The table lists the formation energy, density and volume per atom of 9 crystals of space group Cmce, calculated with PET-MAD-S 1.6 in UPET 0.3.1. The mean atomic mass is not a calculated result but follows directly from the chemical formula.

| crystal | formation energy (eV/atom) | mean atomic mass (u) | density (g/cm³) | volume per atom (Å³) |
|---|---|---|---|---|
| KBeN | -0.6692 | 20.71 | 2.6 | 13.439 |
| SrSiN2 | -1.4191 | 35.93 | 4.3 | 13.736 |
| Ba2CuH6 | -0.4045 | 38.25 | 4.7 | 13.406 |
| Ba2PdH6 | -0.5552 | 43.01 | 5.1 | 14.134 |
| BeInN | -0.4712 | 45.95 | 5.6 | 13.689 |
| BaSiN2 | -1.4088 | 48.36 | 5.3 | 15.230 |
| Ba2PtH6 | -0.6435 | 52.87 | 6.1 | 14.352 |
| YBi2 | -0.6747 | 168.96 | 9.2 | 30.473 |
| LaBi2 | -0.8677 | 185.62 | 9.3 | 33.121 |

A larger volume per atom is mostly accompanied by a higher mean atomic mass in this table. KBeN and Ba2CuH6 do not follow this trend. KBeN has the larger volume per atom (13.439 Å³ against 13.406 Å³), but its mean atomic mass is lower (20.71 u against 38.25 u).